Films with (100) faces that contain molybdenum: mean nearest-neighbour distance and surface energy

The data set covers 12 films with (100) faces that contain molybdenum. For each of them the table gives the mean nearest-neighbour distance and surface energy, calculated with PET-OMAD-S in UPET.

```
crystal	crystal structure	film	mean nearest-neighbour distance (Å)	surface energy (J/m²)
TaMo(100)	Cmmm	8.1 Å	2.665	3.35
AlMo(100)	Cmmm	9.9 Å	2.635	2.39
W3Mo2(100)	C2/m	12.8 Å	2.628	3.62
Ta2WMo2(100)	C2/m	6.5 Å	2.618	3.17
WMo2(100)	Fmmm	6.3 Å	2.592	3.77
W2Mo5(100)	C2/m	9.4 Å	2.573	3.52
NbWMoSi6(100)	Fmm2	6.8 Å	2.556	2.17
HfMoSi(100)	Pnma	3.5 Å	2.535	2.80
Ti2Mo2CN(100)	I-4m2	8.5 Å	2.014	2.08
VMoC(100)	I-4m2	8.3 Å	2.002	2.34
Ti2VMoN2(100)	Imm2	6.0 Å	1.971	2.06
Ti3MoSi2C6(100)	C2	4.8 Å	1.869	1.75
```

I find the highest surface energy for WMo2(100) (3.77 J/m²) and the lowest surface energy for Ti3MoSi2C6(100) (1.75 J/m²). Most crystals with a larger mean nearest-neighbour distance also come out with a higher surface energy. This does not hold for AlMo(100) and W2Mo5(100): AlMo(100) has the larger mean nearest-neighbour distance of the two, 2.635 Å against 2.573 Å, and still the lower surface energy, 2.39 J/m² against 3.52 J/m². I see the same kind of exception for TaMo(100) and WMo2(100). With 2.665 Å, TaMo(100) has a larger mean nearest-neighbour distance than WMo2(100) with 2.592 Å, but its surface energy of 3.35 J/m² is lower than the 3.77 J/m² of WMo2(100). AlMo(100) and W3Mo2(100) have nearly the same mean nearest-neighbour distance (2.635 Å and 2.628 Å), but clearly different surface energy: 2.39 J/m² against 3.62 J/m².